# Worked example: distance to the site's neighbours, density of states near the Fermi level and change in volume per atom of point defects in crystals that contain boron

Here 12 point defects in crystals that contain boron are set out with their distance to the site's neighbours, density of states near the Fermi level and change in volume per atom. None of these figures is measured: each was computed with PBEsol in VASP 6.6.1.

| crystal | crystal structure | defect | mean distance to neighbours (Å) | DOS within 0.4 eV of the Fermi level (states/eV per atom) | change in volume (%) |
|---|---|---|---|---|---|
| NbB2 | P6/mmm | 25% C, +1.2% biaxial strain in the (0001) plane | 1.8090 | 0.401 | 0.2 |
| YB6 | Pm-3m | 4.17% C | 1.6452 | 0.128 | −0.7 |
| GaBSb2 | R3m | Si-doped, cell of 28 atoms | 2.2213 | 0.112 | −3.0 |
| FeCoB2 | Amm2 | Cr-doped, cell of 24 atoms | 2.1396 | 0.760 | 0.7 |
| B4PN3 | Pmm2 | C-doped, cell of 32 atoms | 1.6282 | 0.035 | −4.5 |
| HfTiB4 | P6/mmm | Ag-doped, cell of 24 atoms | 2.4532 | 0.166 | 2.5 |
| InBSbN | P3m1 | Si-doped, −1.2% biaxial strain in the (0001) plane, cell of 36 atoms | 2.0688 | 0.137 | −0.7 |
| LaB6 | Pm-3m | N-doped, cell of 28 atoms | 1.6939 | 0.164 | −1.3 |
| ScTaB4 | Pmmm | Zr-doped, cell of 24 atoms | 2.4722 | 0.142 | 0.7 |
| EuB6 | Pm-3m | Sr-doped, cell of 28 atoms | 3.0442 | 0.804 | 0.9 |
| ScCo3B2 | P6/mmm | Mg-doped, cell of 36 atoms | 2.8394 | 0.621 | −0.2 |
| OsB2 | Pmmn | Mo-doped, cell of 24 atoms | 2.2257 | 0.197 | 0.0 |

Crystals with a larger change in volume per atom tend, on the whole, to have a higher density of states near the Fermi level as well. Compare Zr-doped ScTaB4 with Mg-doped ScCo3B2: Zr-doped ScTaB4 has the larger change in volume per atom, 0.7 % as against −0.2 %, and yet its density of states near the Fermi level (0.142 states/eV per atom) is lower than that of Mg-doped ScCo3B2 (0.621 states/eV per atom). Of all the crystals listed, Sr-doped EuB6 has the highest density of states near the Fermi level (0.804 states/eV per atom) and C-doped B4PN3 the lowest (0.035 states/eV per atom).